### Table of volume per atom, formation energy and density for crystals of two elements

The table lists the volume per atom, formation energy and density of 9 crystals of two elements, as calculated with MACE-MPA-0 in MACE.

```json
[
  {"crystal": "Cu3Sn", "structure": "Fm-3m", "volume per atom (Å³)": 14.520, "formation energy (eV/atom)": 0.056, "density (g/cm³)": 8.8},
  {"crystal": "PdTe", "structure": "NiAs type", "volume per atom (Å³)": 22.402, "formation energy (eV/atom)": -0.376, "density (g/cm³)": 8.7},
  {"crystal": "FeNi", "structure": "P4/mmm", "volume per atom (Å³)": 11.384, "formation energy (eV/atom)": -0.051, "density (g/cm³)": 8.4},
  {"crystal": "CrSb2", "structure": "I4/mcm", "volume per atom (Å³)": 20.953, "formation energy (eV/atom)": 0.157, "density (g/cm³)": 7.8},
  {"crystal": "Ga4Ni3", "structure": "C2/m", "volume per atom (Å³)": 15.054, "formation energy (eV/atom)": -0.292, "density (g/cm³)": 7.2},
  {"crystal": "PdSb", "structure": "zinc blende", "volume per atom (Å³)": 26.998, "formation energy (eV/atom)": -0.071, "density (g/cm³)": 7.0},
  {"crystal": "InSn2", "structure": "P2_1", "volume per atom (Å³)": 28.140, "formation energy (eV/atom)": 0.036, "density (g/cm³)": 6.9},
  {"crystal": "La2In", "structure": "P6_3/mmc", "volume per atom (Å³)": 32.460, "formation energy (eV/atom)": -0.378, "density (g/cm³)": 6.7},
  {"crystal": "RbSb2", "structure": "C2/m", "volume per atom (Å³)": 41.979, "formation energy (eV/atom)": -0.291, "density (g/cm³)": 4.3}
]
```

Of the listed crystals, Cu3Sn has the highest density, at 8.8 g/cm³, and RbSb2 the lowest, at 4.3 g/cm³. Where the volume per atom is larger, the density is usually lower. Not all crystals follow this pattern. For PdTe, the volume per atom is 22.402 Å³ and thus larger than the 15.054 Å³ of Ga4Ni3, while the density of PdTe (8.7 g/cm³) is higher than that of Ga4Ni3 (7.2 g/cm³). Although more room is taken up per atom in PdTe than in Ga4Ni3, PdTe is the denser crystal. Its atoms are heavier on average (117.01 u against 65.00 u), and density is the mean atomic mass divided by the volume per atom. The 3 crystals that contain antimony have a mean density of 6.4 g/cm³, against 7.8 g/cm³ for the remaining crystals.